Using VASP, PBEsol calculations were carried out for 9 point defects in crystals that contain iron. The table holds their calculated density of states near the Fermi level, defect formation energy and maximum atomic spin moment.

| crystal | crystal structure | defect | DOS within 0.4 eV of the Fermi level (states/eV per atom) | defect formation energy (eV) | max. spin moment of an atom (μB) |
|---|---|---|---|---|---|
| Li3FeN2 | Ibam | Li-on-Fe antisite, cell of 24 atoms | 0.338 | 0.4 | 1.7 |
| GaFe2Co3 | P4/mmm | Ga-on-Fe antisite, cell of 24 atoms | 0.578 | -0.7 | 2.7 |
| Li2Fe2AsP | P4mm | Fe-on-As antisite, cell of 24 atoms | 0.637 | 3.6 | 2.5 |
| FeNi | P4/mmm | Ni-on-Fe antisite, cell of 32 atoms | 0.822 | 0.1 | 2.6 |
| Fe3P | I-4 | P-on-Fe antisite (next to 12 Fe and 2 P), cell of 32 atoms | 0.956 | 1.8 | 2.1 |
| FeCo4Ni3 | P-4m2 | Fe-on-Ni antisite (next to 4 Co, 4 Fe and 4 Ni), cell of 32 atoms | 1.007 | 0.2 | 2.6 |
| Fe4SbAs | P4mm | Sb-on-As antisite, cell of 24 atoms | 1.009 | 0.4 | 2.3 |
| Fe2CoNi | P4/mmm | Ni-on-Co antisite, cell of 32 atoms | 1.128 | 0.3 | 2.7 |
| MnFe3 | P4/mmm | Fe vacancy (next to 8 Fe), cell of 31 atoms | 1.313 | 2.7 | 2.0 |

The defect formation energy mostly fell as the maximum atomic spin moment rose across the table. An exception appeared between the Fe-on-As antisite in Li2Fe2AsP and the Li-on-Fe antisite in Li3FeN2. The maximum atomic spin moment was 2.5 μB for the Fe-on-As antisite in Li2Fe2AsP and 1.7 μB for the Li-on-Fe antisite in Li3FeN2, but the defect formation energy was 3.6 eV and 0.4 eV, so the defect formation energy of the Fe-on-As antisite in Li2Fe2AsP was higher. Each defect was neutral. Its energy was referenced to the pure elements, with which atoms were exchanged.